Computed band gap, density and effective electron mass for crystals that contain germanium

For 6 crystals that contain germanium, the band gap, density and effective electron mass were calculated with mBEEF in VASP. The results are given in the following table. The mean atomic mass is not a calculated result. It follows directly from the chemical formula.

| crystal | structure | band gap (eV) | density (g/cm³) | mean atomic mass (u) | electron mass (mₑ) |
|---|---|---|---|---|---|
| Si2Ge3SnN8 | Pm | 2.702 | 4.878 | 36 | 0.32 |
| HfGeO4 | I4_1/amd | 5.077 | 7.591 | 53 | 0.48 |
| BeAg2GeS4 | I-4 | 2.107 | 4.444 | 53 | 0.26 |
| Ga2GeS | I-42d | 1.068 | 4.556 | 61 | 0.08 |
| ZnGeSbP | I2_12_12_1 | 0.402 | 5.024 | 73 | 0.05 |
| Ga2GeSe | I-42d | 0.689 | 5.063 | 73 | 0.05 |

The data indicate that effective electron mass and band gap tend to increase together. A larger effective electron mass is mostly accompanied by a larger band gap.